# Notes on density of states near the Fermi level and substitution energy of point defects in crystals that contain titanium

The table below lists the density of states near the Fermi level and substitution energy of 10 point defects in crystals that contain titanium, which I calculated with r2SCAN in VASP.

```
crystal    crystal structure                      defect  DOS within 0.4 eV of the Fermi level (states/eV per atom)  substitution energy (eV)
TiIr3             Cu3Au type   V-doped, cell of 32 atoms                                                      0.671                     0.893
TiAl3             Cu3Au type  Hf-doped, cell of 32 atoms                                                      0.503                     0.105
Ti3In3Ir2              P-62m  Nb-doped, cell of 24 atoms                                                      0.469                     0.897
HfTi4N4                 I4/m  Bi-doped, cell of 36 atoms                                                      0.450                     8.222
ZrTi3N4                Pm-3m  Mo-doped, cell of 32 atoms                                                      0.433                     2.767
ZrHfTiN3                Imm2   O-doped, cell of 30 atoms                                                      0.382                    -1.585
TiIrO4                  Cmmm  In-doped, cell of 24 atoms                                                      0.358                    -1.991
Zr5TiN6                 Pmmm  Nb-doped, cell of 24 atoms                                                      0.356                     1.538
HfTi2CN2               P-3m1  Zr-doped, cell of 24 atoms                                                      0.314                     0.224
TiTaAl6                 Cmmm  Sn-doped, cell of 32 atoms                                                      0.273                     1.116
```

The density of states near the Fermi level ranges from 0.273 states/eV per atom for Sn-doped TiTaAl6 to 0.671 states/eV per atom for V-doped TiIr3. There is no clear tendency linking density of states near the Fermi level and substitution energy among these entries. Taking only the 3 crystals that contain iridium, I get a mean density of states near the Fermi level of 0.499 states/eV per atom, against 0.387 states/eV per atom for all other entries.

For these energies the defects are neutral, and atoms are added or removed by exchange with the pure elements.